### Calculated volume per atom and lattice parameter b of crystals of space group C222 that contain gold

In the following table, 10 crystals of space group C222 that contain gold are compared by their volume per atom and lattice parameter b, each value calculated with PBE in GPAW.

```
crystal,volume per atom (Å³),b (Å)
AuBi8Sb,32.3,13.3853
AuHgPb8,30.9,12.1760
AuSn8Sb,28.1,12.5161
InAuSn8,27.5,12.0564
AuHgSn8,27.1,12.0142
In8AgAu,25.9,12.0493
AuPtSn8,25.5,11.7411
In8AuPd,25.1,11.9527
In8NiAu,24.4,11.8258
AuHgGe8,20.5,11.1614
```

With 32.3 Å³, AuBi8Sb shows the largest volume per atom of the set, whereas AuHgGe8, at 20.5 Å³, shows the smallest volume per atom. In most cases, a crystal with a larger volume per atom also has a larger lattice parameter b. AuHgPb8 and AuSn8Sb run against this tendency: the volume per atom of AuHgPb8 is larger (30.9 Å³ against 28.1 Å³), yet its lattice parameter b is smaller (12.1760 Å against 12.5161 Å). Each step of the series AuHgGe8 20.5 Å³, AuHgSn8 27.1 Å³, AuHgPb8 30.9 Å³, in which one element is exchanged for the next heavier member of its group, brings a rise in volume per atom.